Computed mean nearest-neighbour distance and formation energy for crystals of space group P4mm

For 9 crystals of space group P4mm, the table gives the mean nearest-neighbour distance and formation energy obtained from MACE-MPA-0 calculations in MACE. Unlike the other columns, the mean atomic mass comes from the formula rather than from the calculations.

| crystal | mean atomic mass (u) | mean nearest-neighbour distance (Å) | formation energy (eV/atom) |
|---|---|---|---|
| Ta4PBr | 139.11 | 2.7344 | −0.2994 |
| CoPdRu2Si8 | 49.35 | 2.3978 | −0.3295 |
| ScTi3Al12 | 32.02 | 2.7608 | −0.3936 |
| K2Ca2AsP | 44.04 | 3.0200 | −0.8260 |
| Zr2Ge2TeO | 78.55 | 2.6322 | −1.0309 |
| LaYSb2Te2 | 121.09 | 3.1739 | −1.2008 |
| LaSmSb2Te2 | 131.33 | 3.1852 | −1.2357 |
| ZrTiPb2O6 | 64.95 | 2.0793 | −2.5143 |
| HfTi2Pb3O9 | 69.32 | 2.0374 | −2.5433 |

In this table, the mean nearest-neighbour distance and the mean atomic mass show no clear relation. Although the mean nearest-neighbour distance of Ta4PBr (2.7344 Å) is close to that of ScTi3Al12 (2.7608 Å), the mean atomic masses are clearly apart, 139.11 u and 32.02 u.